**Crystals that contain oxygen compared by bulk modulus, elastic constant C44, maximum zone-centre phonon frequency without LO shift and elastic constant C13**

The table lists bulk modulus, elastic constant C44, maximum zone-centre phonon frequency without LO shift and elastic constant C13 for 11 crystals that contain oxygen, calculated with MACE-MPA-0 in MACE.

```
crystal            bulk modulus (GPa)  C44 (GPa)  max. phonon at Γ, no LO shift (cm⁻¹)  C13 (GPa)
HfGeO4 (P-42_1m)               186.94      103.4                                   780      129.7
AlInO3 (R-3)                   186.36       80.5                                   652      108.2
La2ScAlO6 (R-3)                173.64       56.7                                   678      100.2
Hf2FeCuO6 (R3)                 149.38       31.1                                   602       93.5
GaInFe2O6 (P-3m1)              143.88       70.1                                   524       85.0
LaYSc2O6 (P-3m1)               141.62       78.7                                   676      104.7
Mg2ZrSiO6 (R3)                 141.08       76.8                                   684       58.1
AlGaCO (R3m)                   107.50       47.6                                   659       59.0
Th2AsIO2 (P4mm)                 99.73       34.9                                   448       67.9
TiPbSeO2 (P4/mmm)               98.98       22.6                                   340       27.3
Gd2AsO2 (I4/mmm)                85.21        0.4                                   524       51.5
```

A higher elastic constant C44 generally goes with a higher maximum zone-centre phonon frequency without LO shift here, though not in every case. The tendency fails for AlInO3 compared with La2ScAlO6. Its elastic constant C44 is higher (80.5 GPa against 56.7 GPa), but its maximum zone-centre phonon frequency without LO shift is lower (652 cm⁻¹ against 678 cm⁻¹). HfGeO4 has the highest maximum zone-centre phonon frequency without LO shift in the table (780 cm⁻¹), and TiPbSeO2 has the lowest maximum zone-centre phonon frequency without LO shift (340 cm⁻¹).